This table holds calculated mean nearest-neighbour distance and density for 18 crystals of space group R3m that contain nitrogen. The calculations used SevenNet-l3i5 as implemented in SevenNet 0.13.0. The column of mean atomic mass comes from the chemical formula alone.

```
crystal,mean nearest-neighbour distance (Å),density (g/cm³),mean atomic mass (u)
Al3InP2N2,2.07,3.65,35.72
Al3Ga2N5,1.91,4.36,29.04
Al3Ga2Sb2N3,2.15,4.95,50.59
AlIn3P2N2,2.17,5.00,57.68
AlInSbN,2.17,5.17,69.39
In4AsP2N,2.44,5.23,76.27
Ga7As5N2,2.25,5.28,63.62
GaInAsN,2.16,5.81,68.37
ZrTi4V2N7,2.10,5.89,34.47
ZnSnN2,2.07,6.24,53.03
Ti3Nb2V2N7,2.11,6.44,37.81
HfSi2N4,1.87,6.82,41.53
HfTi2Cr2N5,2.12,7.65,44.83
Zr2Hf3B4N,2.39,9.30,77.52
ZrHfCN,2.30,9.87,73.93
VWN,2.06,12.03,82.93
ZrHf4CN4,2.26,12.10,87.32
Hf4VCN4,2.22,12.20,83.29
```

For In4AsP2N the mean nearest-neighbour distance is 2.44 Å, the largest mean nearest-neighbour distance listed. For HfSi2N4 it is 1.87 Å, the smallest mean nearest-neighbour distance listed. In most cases, the mean atomic mass is higher where the mean nearest-neighbour distance is larger. Compare AlIn3P2N2 and VWN: mean nearest-neighbour distance 2.17 Å against 2.06 Å, mean atomic mass 57.68 u against 82.93 u. Despite the larger mean nearest-neighbour distance, AlIn3P2N2 has the lower mean atomic mass. ZnSnN2 (2.07 Å) and VWN (2.06 Å) match in mean nearest-neighbour distance. Their mean atomic mass differs: 53.03 u for ZnSnN2, 82.93 u for VWN.